## Table of minimum direct gaps for crystals of three elements

For 9 crystals of three elements, the table reports the minimum direct gaps as calculated with HSE06@PBE in GPAW 26.7.0. A separate method, PBE, supplies the relaxed crystal structures used here. Unlike the other columns, the mean atomic mass follows directly from the formula, not from the calculations.

| crystal | minimum direct gap (eV) | mean atomic mass (u) |
|---|---|---|
| GaBO3 (R-3c) | 5.579 | 25.7 |
| Cs4Br3Cl (Cmmm) | 5.463 | 100.9 |
| Al5GaN6 (R3) | 4.917 | 24.1 |
| HfNF (P-1) | 4.286 | 70.5 |
| KTlF4 (I4/mcm) | 4.230 | 53.2 |
| HfWO5 (I4mm) | 3.272 | 63.2 |
| GeSnO4 (P-4m2) | 2.164 | 42.6 |
| ZnSnO2 (R3m) | 1.991 | 54.0 |
| MgCd3O4 (P3m1) | 1.415 | 53.2 |

In these crystals, the minimum direct gap does not follow the mean atomic mass in any clear way.